Calculated effective hole mass and reflectance at 589 nm for crystals of two elements

The values in the following table are effective hole mass and reflectance at 589 nm for 17 crystals of two elements, all computed with r2SCAN in VASP 6.6.1.

```
crystal,structure,hole mass (mₑ),reflectance at 589 nm (%)
PbSe,rock salt,0.1,49.8
GaAs,wurtzite,0.1,34.7
BAs,zinc blende,0.2,28.1
Mg2Si,antifluorite,0.3,43.9
BP,zinc blende,0.3,26.6
MgAs4,P2_1/c,0.3,38.6
GaN,zinc blende,0.4,19.0
ZnS,P6_3mc,0.4,18.1
SiC,zinc blende,0.5,20.2
ZnO,zinc blende,0.5,12.9
Al4C3,R-3m,0.8,23.1
In2S3,Cc,0.8,20.5
MgO,rock salt,0.9,6.7
BeO,P4_2/mnm,1.2,6.3
TiO2,Pbca,1.5,21.5
CaF2,fluorite,2.0,3.7
GeO2,Pbca,3.7,10.9
```

There is a tendency for the reflectance at 589 nm to go down as the effective hole mass goes up, with some exceptions. The tendency does not hold for TiO2 and ZnO. Although TiO2 has the larger effective hole mass, 1.5 mₑ compared with 0.5 mₑ, its reflectance at 589 nm of 21.5 % is higher than the 12.9 % of ZnO. Of all entries, PbSe shows the highest reflectance at 589 nm (49.8 %) and CaF2 the lowest (3.7 %).